Data for crystals of space group Cm that contain phosphorus: band gaps

The table below lists the band gaps of 9 crystals of space group Cm that contain phosphorus, as I calculated them with HSE06@PBE in GPAW. All calculations start from structures that I relaxed earlier with PBE. Unlike the other columns, the mean atomic mass comes from the formula, not from the calculations.

\begin{tabular}{lrr}
\hline
crystal & mean atomic mass (u) & band gap (eV) \\
\hline
In6AsP5 & 76.56 & 0.894 \\
Ga8As7P & 69.58 & 1.029 \\
Al6AsP5 & 32.64 & 1.159 \\
Al6Ga2SbP7 & 39.99 & 1.250 \\
Al2Ga4SbAs2P3 & 58.12 & 1.264 \\
Ga6AsP5 & 54.01 & 1.278 \\
Ga7InAs3P5 & 61.41 & 1.562 \\
Bi3SbPClO4 & 87.91 & 1.590 \\
Al6SbAs4P & 51.19 & 1.910 \\
\hline
\end{tabular}

Knowing the mean atomic mass of a crystal in this table tells little about its band gap. The 4 crystals that contain antimony have a mean band gap of 1.504 eV, the others one of 1.184 eV.